We calculated the densities of states near the Fermi level of 6 crystals that contain gallium with r2SCAN in VASP 6.6.1 and give the results in the table. All structures used here come from an earlier relaxation with LDA. The mean atomic mass is read off the formula, so it does not depend on the calculations.

```
crystal	DOS within 0.2 eV of the Fermi level (states/eV per atom)	mean atomic mass (u)
SrGaSO2 (P4/mmm)	0.94	44.28
Ga3Te (Fm-3m)	0.52	84.19
Sc3Ga3In2 (P-6m2)	0.68	71.71
Ga3Au2Ir2Si3 (Pm)	0.22	107.18
Al3Ga3Au2Ir2 (Pm)	0.19	106.85
La2ZnGaAg4 (R-3m)	0.49	105.55
```

Of the crystals in the table, SrGaSO2 has the highest density of states near the Fermi level, 0.94 states/eV per atom, and Al3Ga3Au2Ir2 the lowest, 0.19 states/eV per atom. As a tendency, the crystals with the higher densities of states near the Fermi level are those with the lower mean atomic masses, with some exceptions. One case against the tendency: Ga3Au2Ir2Si3 has a density of states near the Fermi level of 0.22 states/eV per atom and Al3Ga3Au2Ir2 one of 0.19 states/eV per atom, but the mean atomic mass of Ga3Au2Ir2Si3 (107.18 u) is higher than that of Al3Ga3Au2Ir2 (106.85 u).